For this exercise we calculated the change in volume per atom and distance to the site's neighbours of 14 point defects in crystals that contain titanium with CHGNet 0.3.0, using the chgnet package, and collected the results in the table.

```
crystal     crystal structure                                             defect  change in volume (%)  mean distance to neighbours (Å)
TiO2                     Pnma                                            12.5% N                   7.2                           1.8256
BaSrTi2O6                P4mm                         In-doped, cell of 40 atoms                   3.0                           2.1541
Hf3TiN4                  R-3m                                              25% C                   2.0                           2.2758
TiNbAl6                  Cmmm                                           4.17% Sn                   1.9                           2.9405
ThTi2O6                  C2/c                         Hf-doped, cell of 36 atoms                   1.4                           2.0756
Ti3TaSi3Ge               Pmm2  16.7% Zr, −1.2% biaxial strain in the (001) plane                   1.4                           2.8945
TiW                      Cmmm                                           6.25% Hf                   1.0                           2.8295
HfTiNi2O6                  R3                         Cr-doped, cell of 40 atoms                   0.2                           2.0609
Ti2Sn                P6_3/mmc                                           16.7% In                  -0.2                           2.9750
TiSi2C3                P6_3mc                                            5.56% N                  -0.2                           1.9391
Ti3NbN4                  R-3m                          W-doped, cell of 32 atoms                  -0.3                           2.1945
KLaTi2O6               P4/mmm                         Na-doped, cell of 40 atoms                  -0.6                           2.8383
PbTiO3                   P4mm                                             25% Al                  -0.9                           1.8417
TiPtSi           half-Heusler                         Cu-doped, cell of 24 atoms                  -1.7                           2.4769
```

The distance to the site's neighbours does not follow the change in volume per atom in any recognisable way in this set. No crystal in the table exceeds TiO2 with 12.5% N in change in volume per atom (7.2 %), and none falls below Cu-doped TiPtSi (-1.7 %).